The table below holds 12 crystals that contain copper. Its columns give the mean nearest-neighbour distance and density. The values come from calculations with MACE-MPA-0 in MACE 0.3.16. Unlike the other columns, the mean atomic mass is not computed. It is taken from the formula.

```
crystal            mean nearest-neighbour distance (Å)  mean atomic mass (u)  density (g/cm³)
CuAu2Pt3 (C2/m)                                  2.724                173.79             18.3
ZnCu5 (P-3m1)                                    2.573                 63.85              8.6
RbTiCuPN (Pmm2)                                  2.293                 48.37              3.9
NbCu5 (R-3c)                                     2.595                 68.44              8.6
NiCu (Pmma)                                      2.505                 61.12              8.9
Ti2CoCu3W2 (I4mm)                                2.564                 89.12             10.6
CuSbS2 (R3m)                                     2.382                 62.36              4.5
CaCu2GeTe4 (I-4)                                 2.677                 93.77              4.9
Ta2InCuO6 (R32)                                  2.106                 63.63              8.4
AlCuSO (P2/m)                                    2.041                 34.65              4.3
ZrCuSi2 (P4/nmm)                                 2.542                 52.73              5.6
ZrCu (Cmcm)                                      2.682                 77.39              7.2
```

CuAu2Pt3 has the largest mean nearest-neighbour distance here, 2.724 Å. AlCuSO has the smallest, 2.041 Å. Crystals with a larger mean nearest-neighbour distance mostly have a higher mean atomic mass as well. This is a tendency, not a strict rule. ZrCuSi2 and Ta2InCuO6 do not fit the tendency. ZrCuSi2 has a larger mean nearest-neighbour distance (2.542 Å, against 2.106 Å for Ta2InCuO6). Its mean atomic mass is lower all the same (52.73 u, against 63.63 u). NbCu5 and Ti2CoCu3W2 give another counterexample. Here NbCu5 has a larger mean nearest-neighbour distance than Ti2CoCu3W2, at 2.595 Å versus 2.564 Å. But the mean atomic mass of NbCu5 is lower, at 68.44 u versus 89.12 u.